### Point defects in crystals that contain sulfur: gap between filled and empty levels and defect formation energy

Calculations with rev-vdW-DF2 in VASP were carried out for 16 point defects in crystals that contain sulfur, and the resulting gap between filled and empty levels and defect formation energy are tabulated below.

| crystal | crystal structure | defect | gap between filled and empty levels (eV) | defect formation energy (eV) |
|---|---|---|---|---|
| MgSnTeS | R3m | S-on-Te antisite, cell of 28 atoms | 0.33 | -0.7 |
| GaInS2 | P6_3mc | In-on-Ga antisite, cell of 32 atoms | 0.90 | 0.2 |
| HfSeS | P3m1 | S interstitial, cell of 46 atoms | 0.22 | 1.0 |
| Mo4Se5S3 | P3m1 | S interstitial, cell of 37 atoms | 0.04 | 1.2 |
| WSeS | P3m1 | S interstitial, cell of 37 atoms | 0.55 | 1.2 |
| SiS2 | Ibam | S-on-Si antisite, cell of 36 atoms | 1.87 | 1.6 |
| GeSn3Se4S4 | P-3m1 | Kr interstitial, cell of 37 atoms | 0.17 | 1.7 |
| PtSnSe2S2 | P2/m | Se vacancy, cell of 23 atoms | 0.12 | 1.9 |
| GeSnSeS | Pm | S vacancy (next to 3 Ge), cell of 31 atoms | 0.12 | 2.4 |
| WMoTe3S | P3m1 | S interstitial, cell of 25 atoms | 0.00 | 2.5 |
| NiPS3 | C2/m | C interstitial, cell of 31 atoms | 0.00 | 2.7 |
| WMo2Se2S4 | P3m1 | Se vacancy (next to 3 Mo), cell of 35 atoms | 0.03 | 2.7 |
| ZnPbS2 | P6_3mc | Pb-on-S antisite (4-fold site), cell of 32 atoms | 0.00 | 2.8 |
| Mo2Se3S | P3m1 | S vacancy, cell of 23 atoms | 0.09 | 3.5 |
| W3MoSe6S2 | Cm | Mo interstitial, cell of 25 atoms | 0.00 | 3.6 |
| W3MoSe4S4 | Pmm2 | Se-on-W antisite (site 3 of 3), cell of 24 atoms | 0.00 | 5.1 |

Crystals with a larger gap between filled and empty levels tend to have a lower defect formation energy. This does not hold for the S vacancy in Mo2Se3S and the S interstitial in WMoTe3S. The gap between filled and empty levels of the S vacancy in Mo2Se3S is larger, 0.09 eV against 0.00 eV, while its defect formation energy is higher, 3.5 eV against 2.5 eV. All defects are taken as neutral. Their energies are given for atoms exchanged with the pure elements.